Calculated values of band gap, lattice thermal conductivity at 300 K, minimum optical phonon frequency and maximum zone-centre phonon frequency without LO shift for crystals of space group Pmc2_1

I ran PBEsol calculations in the unnamed code for 6 crystals of space group Pmc2_1, and the table gives the band gap, lattice thermal conductivity at 300 K, minimum optical phonon frequency and maximum zone-centre phonon frequency without LO shift that came out of them.

| crystal | band gap (eV) | lattice thermal conductivity at 300 K (W/(m K)) | min. optical phonon at Γ (cm⁻¹) | max. phonon at Γ, no LO shift (cm⁻¹) |
|---|---|---|---|---|
| ZnBeS2 | 3.118 | 24.1 | 79 | 582 |
| TiGeO4 | 2.746 | 7.0 | 81 | 910 |
| MgCdTe2 | 1.484 | 3.9 | 27 | 252 |
| ZnCdTe2 | 0.872 | 5.4 | 30 | 179 |
| GaInAsP | 0.482 | 22.3 | 50 | 356 |
| GaInSbAs | 0.000 | 9.7 | 30 | 226 |

Crystals with a higher minimum optical phonon frequency mostly have a higher maximum zone-centre phonon frequency without LO shift as well. The tendency does not hold for ZnCdTe2 and MgCdTe2. The minimum optical phonon frequency of ZnCdTe2 is 30 cm⁻¹ and that of MgCdTe2 is 27 cm⁻¹, but the maximum zone-centre phonon frequency without LO shift of ZnCdTe2, 179 cm⁻¹, is lower than the 252 cm⁻¹ of MgCdTe2. The minimum optical phonon frequency ranges from 27 cm⁻¹ for MgCdTe2 to 81 cm⁻¹ for TiGeO4. With PBEsol, the calculated band gaps usually come out smaller than the measured values.